## Point defects in crystals that contain silicon compared by change in volume per atom, substitution energy and distance to the site's neighbours

For 10 point defects in crystals that contain silicon, change in volume per atom, substitution energy and distance to the site's neighbours were computed using PET-MAD-S 1.6 in UPET 0.3.1, and the results are collected below.

```
crystal	crystal structure	defect	change in volume (%)	substitution energy (eV)	mean distance to neighbours (Å)
Nb2Si3C5	P3m1	B-doped, cell of 40 atoms	0.46	1.346	2.0682
Si3Ge2	Imm2	B-doped, cell of 30 atoms	-2.89	0.551	2.0990
Si5Ge3C2	Cm	As-doped, cell of 30 atoms	-0.24	-0.138	2.3463
Si4Ge3C	Amm2	As-doped, cell of 32 atoms	-0.22	-0.152	2.3699
Si2Ge	P3m1	P-doped, cell of 48 atoms	-0.12	0.256	2.4017
Si3Ge5	R3m	Al-doped, cell of 32 atoms	0.75	0.082	2.4263
ZnSiBiAs	R3m	S-doped, cell of 28 atoms	-0.10	-0.399	2.4445
ScCuSi	P-62m	As-doped, cell of 27 atoms	0.80	-0.359	2.6429
Pd2Si	P-62m	Sb-doped, cell of 27 atoms	2.66	0.846	2.7214
WSiGe	I4mm	In-doped, cell of 27 atoms	1.78	1.305	2.7387
```

At 2.7387 Å, the distance to the site's neighbours of In-doped WSiGe is the largest in the set, while B-doped Nb2Si3C5 sits at the bottom with 2.0682 Å. Crystals with a larger distance to the site's neighbours mostly have a larger change in volume per atom as well, though not in every case.

As-doped Si4Ge3C and B-doped Nb2Si3C5 go against this: As-doped Si4Ge3C has the larger distance to the site's neighbours (2.3699 Å against 2.0682 Å), yet its change in volume per atom is smaller, -0.22 % against 0.46 %. The 3 crystals that contain carbon have a mean distance to the site's neighbours of 2.2615 Å. The others average 2.4964 Å.